Calculated mean nearest-neighbour distance and formation energy of crystals that contain germanium

Listed here are 9 crystals that contain germanium with their mean nearest-neighbour distance and formation energy, calculated with PBE+D3(BJ) in the unnamed code. The mean atomic mass is not a calculated result. It follows from the formula.

| crystal | structure | mean nearest-neighbour distance (Å) | mean atomic mass (u) | formation energy (eV/atom) |
|---|---|---|---|---|
| SiGeN2 | P3m1 | 1.824 | 32 | -0.5075 |
| GeSeS | P2/m | 2.474 | 61 | -0.2478 |
| Ga4GeTe8 | C2/m | 2.644 | 106 | -0.0744 |
| Ge3PbC4 | P3m1 | 1.969 | 59 | 1.1510 |
| Ga3TlGe4Te4 | Cm | 2.549 | 101 | -0.1389 |
| Ga4GeS8 | C2/m | 2.309 | 47 | -0.5743 |
| Ga4GeO8 | C2/m | 1.867 | 37 | -1.8453 |
| GeSn2Se3S3 | P3m1 | 2.592 | 71 | -0.3548 |
| Ga4GeSe8 | C2/m | 2.438 | 76 | -0.3472 |

The formation energy is highest for Ge3PbC4 and lowest for Ga4GeO8. There is a tendency for the formation energy to increase with the mean atomic mass. Compare Ga4GeSe8 and Ge3PbC4. The mean atomic mass is 76 u for Ga4GeSe8 and 59 u for Ge3PbC4. The formation energy of Ga4GeSe8, -0.3472 eV/atom, is nevertheless lower than that of Ge3PbC4, 1.1510 eV/atom.